# Crystals that contain nickel: calculated density and formation energy

Covered here: 13 crystals that contain nickel, each with its density and formation energy as calculated by PBEsol in VASP.

```
crystal             density (g/cm³)  formation energy (eV/atom)
Ni3Sn (Fm-3m)                   9.8                       −0.18
Ga4NiCu4Au (P4mm)               9.7                       −0.05
Ta3Al4Ni2 (C222)                9.3                       −0.03
TiNi9Mo2 (R3m)                  9.3                       −0.19
In2Ni2Ag (P3m1)                 9.1                       −0.08
TiNi5 (F-43m)                   8.4                       −0.24
Ni2BC (Pmma)                    7.4                        0.24
Ti2Ni (P-3m1)                   6.0                       −0.09
Al4NiCu3 (R3)                   5.7                       −0.30
Co3NiSi8 (R-3m)                 5.1                       −0.57
Na2Ni3SbO8 (R-3m)               5.0                       −1.19
NiAs2O4 (P4_2/mbc)              4.8                       −1.10
Al3Ni (P2_1/m)                  4.1                       −0.25
```

At 0.24 eV/atom, the formation energy of Ni2BC is the highest listed. Na2Ni3SbO8 sits at the other end with −1.19 eV/atom. Crystals with a higher formation energy mostly have a higher density as well, though not without exceptions. Ni2BC and Ni3Sn run against this tendency: Ni2BC has the higher formation energy of the two (0.24 eV/atom against −0.18 eV/atom), yet its density is lower (7.4 g/cm³ against 9.8 g/cm³).